Crystals that contain hafnium compared by density, minimum optical phonon frequency and maximum zone-centre phonon frequency without LO shift

The table lists the density, minimum optical phonon frequency and maximum zone-centre phonon frequency without LO shift of 10 crystals that contain hafnium, calculated with PBE in VASP.

```
crystal,density (g/cm³),min. optical phonon at Γ (cm⁻¹),"max. phonon at Γ, no LO shift (cm⁻¹)"
HfTiGe2O6 (Fm-3m),6.12,-249.6,869.2
HfSnO4 (I4_1/amd),7.54,75.2,813.5
Zr2HfTiSe8 (I-42m),6.01,-27.1,274.5
Mg2HfTiO6 (P4mm),4.56,62.6,817.7
HfSi7C8 (P3m1),4.38,-28.1,916.7
BaHfFe2O6 (R3),6.85,111.3,619.4
HfTa2 (cubic Laves),14.89,-26.6,228.0
ZrHfGe2O8 (I-4),7.05,144.8,744.6
Sr2ZrHfO6 (P4mm),6.23,43.7,754.9
Y2HfTiO7 (Cm),4.95,93.5,831.2
```

The maximum zone-centre phonon frequency without LO shift and the density tend to change in opposite directions: crystals with a higher maximum zone-centre phonon frequency without LO shift mostly have a lower density. The trend is broken by HfSnO4 and Zr2HfTiSe8. With 813.5 cm⁻¹, HfSnO4 has a higher maximum zone-centre phonon frequency without LO shift than Zr2HfTiSe8 with 274.5 cm⁻¹, but the density of HfSnO4 (7.54 g/cm³) is higher than that of Zr2HfTiSe8 (6.01 g/cm³). HfSi7C8 has the highest maximum zone-centre phonon frequency without LO shift (916.7 cm⁻¹) and HfTa2 the lowest (228.0 cm⁻¹). The mean maximum zone-centre phonon frequency without LO shift is 778.6 cm⁻¹ for the 7 crystals that contain oxygen and 473.1 cm⁻¹ for all other crystals in the table. In the table of phonon frequencies, a negative value denotes an imaginary frequency. An imaginary frequency indicates that the structure is not stable in this form.